## Calculated values of effective hole mass, minimum direct gap and effective electron mass, crystals of space group R3m

This table collects calculated effective hole mass, minimum direct gap and effective electron mass for 6 crystals of space group R3m. The calculations used revPBE and were carried out in Quantum ESPRESSO 7.5. The calculations use geometries relaxed earlier with PBEsol.

| crystal | hole mass (mₑ) | minimum direct gap (eV) | electron mass (mₑ) |
|---|---|---|---|
| Al2GaB2N5 | 0.7 | 3.611 | 0.41 |
| Al2AsP | 0.3 | 2.248 | 0.33 |
| Cs2TeI3Cl3 | 1.6 | 2.132 | 0.50 |
| Rb2TeI3Cl3 | 1.6 | 2.080 | 0.47 |
| Zn2PI | 0.3 | 1.006 | 0.18 |
| Al2InB2N5 | 0.7 | 0.993 | 0.48 |

The effective electron mass and the minimum direct gap show no clear relation in this table. Of the crystals in the table, Al2GaB2N5 has the largest minimum direct gap, at 3.611 eV, and Al2InB2N5 has the smallest minimum direct gap, at 0.993 eV.